We calculated the defect formation energy and maximum gap near the Fermi level of 7 point defects in crystals that contain antimony with r2SCAN in the unnamed code. The results are collected in the table.

| crystal | crystal structure | defect | defect formation energy (eV) | max. gap near the Fermi level (eV) |
|---|---|---|---|---|
| Sr2GaSbO6 | I4/m | O vacancy (4-fold site), cell of 39 atoms | 3.933 | 1.93 |
| NiSbO3 | R3 | Sb-on-Ni antisite (site 1 of 2), cell of 40 atoms | 2.925 | 1.44 |
| Al2InSb3 | Cm | Al-on-In antisite (site 2 of 2), cell of 24 atoms | −0.045 | 1.26 |
| InSbSe3 | – | Sb-on-Se antisite (next to 3 In and 3 Sb), sheet, cell of 35 atoms | 1.611 | 1.08 |
| AlGaSbP | Cm | P-on-Sb antisite, −1.5% biaxial strain in the (10-10) plane, cell of 36 atoms | −1.008 | 0.69 |
| ScSbTe2Se | – | Te-on-Sb antisite, sheet, cell of 35 atoms | 1.277 | 0.53 |
| AlIn5Sb6 | Pmm2 | O interstitial, cell of 25 atoms | −2.240 | 0.38 |

The highest defect formation energy belongs to the O vacancy in Sr2GaSbO6 (3.933 eV). The lowest belongs to the O interstitial in AlIn5Sb6 (−2.240 eV). Crystals with a higher defect formation energy mostly have a larger maximum gap near the Fermi level as well.

The Sb-on-Se antisite in InSbSe3 and the Al-on-In antisite in Al2InSb3 run against this tendency. The defect formation energy is 1.611 eV for the Sb-on-Se antisite in InSbSe3 and −0.045 eV for the Al-on-In antisite in Al2InSb3, but the maximum gap near the Fermi level of the Sb-on-Se antisite in InSbSe3, 1.08 eV, is smaller than that of the Al-on-In antisite in Al2InSb3, 1.26 eV. The mean defect formation energy is −1.098 eV for the 3 crystals that contain aluminium and 2.436 eV for all others. Defect energies are for neutral defects, with atoms exchanged against the pure elements.